Films with (010) faces and their computed surface energy and mean nearest-neighbour distance

This table covers 11 films with (010) faces. The columns give surface energy and mean nearest-neighbour distance, calculated with PBE using Quantum ESPRESSO 7.5.

| crystal | crystal structure | film | surface energy (J/m²) | mean nearest-neighbour distance (Å) |
|---|---|---|---|---|
| WMo(010) | Cmmm | 4.5 Å | 2.9 | 2.5847 |
| TiW(010) | Cmmm | 9.1 Å | 2.4 | 2.6883 |
| ZrHfSi2(010) | Pmc2_1 | 5.3 Å | 2.3 | 2.5670 |
| PdPtSi2(010) | Pmc2_1 | 6.1 Å | 1.8 | 2.3889 |
| MgZnO2(010) | C2/m | 4.6 Å | 1.8 | 2.0381 |
| Nb2AsP(010) | Imm2 | 3.4 Å | 1.8 | 2.4515 |
| ZrTiSi4(010) | P2_1/m | 5.4 Å | 1.6 | 2.5078 |
| GaInN2(010) | Pmc2_1 | 17.7 Å | 1.4 | 2.0082 |
| In2O3(010) | Pbcn | 8.4 Å | 1.2 | 2.1216 |
| LaBO3(010) | P2_1/m | 10.3 Å | 1.0 | 1.5738 |
| Cs2CuAgO2(010) | C2/m | 11.8 Å | 0.2 | 2.2339 |

The surface energy ranges from 0.2 J/m² for Cs2CuAgO2(010) to 2.9 J/m² for WMo(010). Crystals with a larger mean nearest-neighbour distance mostly have a higher surface energy as well. The tendency does not hold for Cs2CuAgO2(010) and GaInN2(010). Cs2CuAgO2(010) has a larger mean nearest-neighbour distance (2.2339 Å vs. 2.0082 Å). Its surface energy is nonetheless lower (0.2 J/m² vs. 1.4 J/m²). ZrTiSi4(010) likewise runs against the tendency when compared with PdPtSi2(010). The mean nearest-neighbour distance of ZrTiSi4(010) is 2.5078 Å, which is larger than the 2.3889 Å of PdPtSi2(010). Its surface energy, however, is 1.6 J/m² and thus lower than 1.8 J/m². Averaged over the 4 crystals that contain oxygen, the surface energy is 1.1 J/m². The remaining crystals give 2.0 J/m².